**Calculated density and volume per atom of crystals that contain yttrium**

Calculations with PBE, carried out in VASP, yielded the density and volume per atom of the 7 crystals that contain yttrium shown in the table. Unlike the other columns, the mean atomic mass is derived directly from the formula rather than calculated.

| crystal | density (g/cm³) | mean atomic mass (u) | volume per atom (Å³) |
|---|---|---|---|
| Y3NbO2 (P-3m1) | 5.3 | 65.3 | 20.39 |
| YGaF4 (P6/mmm) | 4.8 | 39.1 | 13.57 |
| YSb (CsCl type) | 6.3 | 105.3 | 27.55 |
| Y4I (I4/mmm) | 4.7 | 96.5 | 33.94 |
| Y2HfF (P4/nmm) | 6.5 | 93.8 | 24.11 |
| Y3AlN4 (Pmmm) | 5.4 | 43.7 | 13.41 |
| Y4Be (Im-3m) | 4.1 | 72.9 | 29.52 |

The largest volume per atom in the table is found for Y4I (33.94 Å³), the smallest for Y3AlN4 (13.41 Å³). In most cases, the mean atomic mass is higher where the volume per atom is larger. One departure is seen for YGaF4, whose volume per atom of 13.57 Å³ is larger than the 13.41 Å³ of Y3AlN4, while its mean atomic mass of 39.1 u is lower than the 43.7 u of Y3AlN4.